# Crystals of the CsCl type and their shear modulus, elastic constant C12 and lattice parameter a

Below are shear modulus, elastic constant C12 and lattice parameter a of 7 crystals of the CsCl type, calculated with PET-OMat-S using UPET.

\begin{tabular}{lrrr}
\hline
crystal & shear modulus (GPa) & C12 (GPa) & a (Å) \\
\hline
ZnAu & 17.85 & 106.47 & 3.1856 \\
MgSc & 23.34 & 42.24 & 3.5968 \\
ZrCu & 23.69 & 108.28 & 3.2647 \\
HfCu & 29.14 & 114.27 & 3.2336 \\
TiCu & 36.82 & 112.95 & 3.0759 \\
FeRu & 91.36 & 152.69 & 2.9593 \\
AlIr & 102.53 & 179.20 & 3.0143 \\
\hline
\end{tabular}

AlIr and ZnAu mark the two ends of the range in shear modulus, with 102.53 GPa and 17.85 GPa. On the whole, elastic constant C12 follows shear modulus: where the shear modulus is higher, the elastic constant C12 tends to be higher. The trend does not hold for MgSc and ZnAu. Although the shear modulus of MgSc is higher (23.34 GPa versus 17.85 GPa), its elastic constant C12 is lower (42.24 GPa versus 106.47 GPa). Close in shear modulus, at 23.34 GPa and 23.69 GPa, the crystals MgSc and ZrCu are far apart in elastic constant C12, at 42.24 GPa and 108.28 GPa.